## Crystals of three elements and their computed density, elastic constant C13 and minimum optical phonon frequency

For 10 crystals of three elements, we calculated density, elastic constant C13 and minimum optical phonon frequency with PET-OMat-S as implemented in UPET 0.3.1, and the results are collected below.

| crystal | structure | density (g/cm³) | C13 (GPa) | min. optical phonon at Γ (cm⁻¹) |
|---|---|---|---|---|
| Cs5Sr2Bi3 | I4/mmm | 4.6 | 7.3 | 20.3 |
| GaInSb2 | P4/mmm | 6.7 | 18.1 | −34.0 |
| YMn2Sb2 | P-3m1 | 6.0 | 32.5 | 61.5 |
| Sr2MgS3 | P-3m1 | 3.4 | 34.8 | 84.4 |
| Sr2MnS4 | I4/mmm | 3.7 | 38.3 | −50.0 |
| GaAuSe2 | P-3m1 | 8.4 | 61.4 | 51.6 |
| Zr2Nb4C3 | P-3m1 | 7.2 | 102.9 | 44.5 |
| Nb4V2C3 | P-3m1 | 7.1 | 122.3 | 32.1 |
| FeNi3Pt | I4mm | 11.7 | 164.4 | 93.1 |
| Ru6SiGe | P4/mmm | 10.6 | 216.7 | −73.0 |

The density runs from 3.4 g/cm³ for Sr2MgS3 up to 11.7 g/cm³ for FeNi3Pt. There is a clear tendency in the table for a higher density to come with a higher elastic constant C13. The tendency does not hold for GaInSb2 compared with Sr2MnS4. Although the density of GaInSb2 is higher, at 6.7 g/cm³ against 3.7 g/cm³, its elastic constant C13 of 18.1 GPa is lower than the 38.3 GPa of Sr2MnS4. The same thing happens with Cs5Sr2Bi3 and Sr2MgS3. Here Cs5Sr2Bi3 has the higher density, 4.6 g/cm³ against 3.4 g/cm³, yet its elastic constant C13 is lower: 7.3 GPa for Cs5Sr2Bi3 and 34.8 GPa for Sr2MgS3. Averaged over the 3 crystals that contain strontium, the density is 3.9 g/cm³, compared with 8.2 g/cm³ for the rest.

Negative numbers in this table are not errors. They stand for imaginary frequencies, and an imaginary frequency shows that the structure is not stable in the form given.